For 6 crystals that contain palladium we compute the density and effective electron mass with PBE in the unnamed code. The table gives the values.

| crystal | density (g/cm³) | electron mass (mₑ) |
|---|---|---|
| Zr4NiPd3Sn4 (P-43m) | 8.0 | 0.50 |
| Cs2HgPdI3Cl3 (Fmm2) | 4.5 | 1.13 |
| CsRbHgPdI6 (P4_2/mmc) | 4.8 | 0.50 |
| Cs2HgPdI6 (I4/mmm) | 4.9 | 0.48 |
| KAgPdBr4 (Pmmm) | 4.3 | 0.73 |
| CsRbHgPdI6 (P4/nmm) | 4.8 | 0.51 |

Cs2HgPdI3Cl3 has the largest effective electron mass in the table (1.13 mₑ), and Cs2HgPdI6 has the smallest effective electron mass (0.48 mₑ). Sorting by effective electron mass, we find that the density mostly falls as the effective electron mass rises. Zr4NiPd3Sn4 departs from this tendency. Its effective electron mass is larger than that of Cs2HgPdI6 (0.50 mₑ against 0.48 mₑ), but its density is higher (8.0 g/cm³ against 4.9 g/cm³). The method PBE usually gives volumes slightly larger than measured, and so densities slightly too low. We do not establish here that all of these crystals can be made. Some of them exist only on paper.